LDA calculations in SIESTA gave the maximum atomic spin moment and density of states near the Fermi level listed here for 6 crystals that contain niobium. The structures used here came from an earlier relaxation with r2SCAN. Unlike the other columns, the mean atomic mass followed directly from the formula.

```
crystal	mean atomic mass (u)	max. spin moment of an atom (μB)	DOS within 0.2 eV of the Fermi level (states/eV per atom)
Ba2NbFeO6 (P4/mmm)	51.9	3.32	0.3
NbCrO4 (I-4m2)	34.8	2.69	0.1
Nb2CrCN2 (Imm2)	46.3	2.17	0.5
HfNb2CrC4 (R3m)	58.0	1.59	0.5
NbCo6Mo (P4/mmm)	67.8	0.84	1.2
TiNbO4 (I-4m2)	34.1	0.40	0.7
```

The maximum atomic spin moment ranged from 0.40 μB for TiNbO4 to 3.32 μB for Ba2NbFeO6. A tendency showed between density of states near the Fermi level and maximum atomic spin moment: as one rose, the other mostly fell. The comparison of Ba2NbFeO6 with NbCrO4 ran the other way. With 0.3 states/eV per atom against 0.1 states/eV per atom, Ba2NbFeO6 had the higher density of states near the Fermi level, yet its maximum atomic spin moment of 3.32 μB was larger than the 2.69 μB of NbCrO4.